Calculated band gap, ionisation energy and electron affinity for films that contain tin

I used SIESTA 5.4.2 with PBE to calculate the band gap, ionisation energy and electron affinity of the 13 films that contain tin in this table.

```
crystal            crystal structure                     film  band gap (eV)  ionisation energy (eV)  electron affinity (eV)
BaSnO2(010)                   P2_1/c                    5.5 Å           2.82                    3.17                     0.3
Si2GeSn(11-20)                   R3m          6.2 Å, H-capped           1.49                    4.74                     3.3
SnGeSiC(11-20)                   R3m                    3.7 Å           0.83                    4.78                     3.9
Cs2SnI4Br2(110)                 Imm2                   13.7 Å           0.66                    5.66                     5.0
Si4Ge2SnC3(11-20)                R3m                    3.5 Å           0.57                    4.53                     4.0
Si2Ge3Sn(010)                   Imm2         18.4 Å, H-capped           0.49                    4.13                     3.6
ZnSnO3(100)                     C2/m                   12.6 Å           0.45                    6.14                     5.7
SnO2(001)                          –   8 Å, Sn at the surface           0.25                    6.27                     6.0
ScTaPd2Sn2(11-20)                R3m                    4.5 Å           0.24                    3.98                     3.7
Ge2SnTe3(11-20)                    –  13 Å, Sn at the surface           0.23                    3.92                     3.7
Si2GeSnC2(010)                    Cm                    6.9 Å           0.23                    4.65                     4.4
TiSnSe4(110)                    Imma                    8.0 Å           0.22                    5.70                     5.5
Mg2Sn(111)              antifluorite                   15.7 Å           0.15                    2.99                     2.8
```

I get the highest ionisation energy for SnO2(001), at 6.27 eV, and the lowest ionisation energy for Mg2Sn(111), at 2.99 eV. On the whole, the ionisation energy is higher where the electron affinity is larger. One pair that does not fit is ScTaPd2Sn2(11-20) (electron affinity 3.7 eV, ionisation energy 3.98 eV) and Si2GeSn(11-20) (electron affinity 3.3 eV, ionisation energy 4.74 eV). The electron affinity of ScTaPd2Sn2(11-20) is larger, and still its ionisation energy is lower.